Mean nearest-neighbour distance and band gap for a set of films that contain barium

The table lists 17 films that contain barium with their mean nearest-neighbour distance and band gap, all calculated with PBE in SIESTA.

```
crystal            crystal structure                     film  mean nearest-neighbour distance (Å)  band gap (eV)
BaSr2Si3(100)                      –   8 Å, Sr at the surface                               2.8884           0.00
BaNi2P2(101)                  I4/mmm                    3.8 Å                               2.3684           0.00
BaAgO2(001)                        –   9 Å, Ba at the surface                               2.2216           0.73
Ba6Sr4Pd5O15(100)                  –  10 Å, Sr at the surface                               2.2099           0.00
BaAg2S2(11-20)                 P-3m1                    4.4 Å                               2.6195           1.49
KBaAg2O4(001)                      –    9 Å, K at the surface                               2.2035           0.00
BaAl2Pb2(100)                      –   9 Å, Pb at the surface                               2.9226           0.00
BaCl2(010)                      Pnma                    7.1 Å                               3.0332           5.44
BaNi2As2(101)                 I4/mmm                   11.6 Å                               2.5286           0.00
Ba2Ca3Si5(001)                     –  10 Å, Ba at the surface                               2.7569           0.00
Ba4Sr(100)                      I4/m                    5.4 Å                               4.1191           0.00
Ba2CuO3(001)                    Immm                   12.9 Å                               2.2268           0.00
BaNiCuAs2(100)                 I-4m2                    4.2 Å                               2.5021           0.00
Ba2PdO3(100)                       –  10 Å, Ba at the surface                               2.2141           0.00
BaTe(110)                  rock salt                   19.7 Å                               3.4633           1.87
Ba2LaTaO6(010)                  C2/m                    6.1 Å                               2.1541           2.57
BaAl2In2(100)                      –   9 Å, In at the surface                               2.9237           0.00
```

The mean nearest-neighbour distance ranges from 2.1541 Å for Ba2LaTaO6(010) up to 4.1191 Å for Ba4Sr(100). Sorted by band gap, the crystals show no clear pattern in their mean nearest-neighbour distances.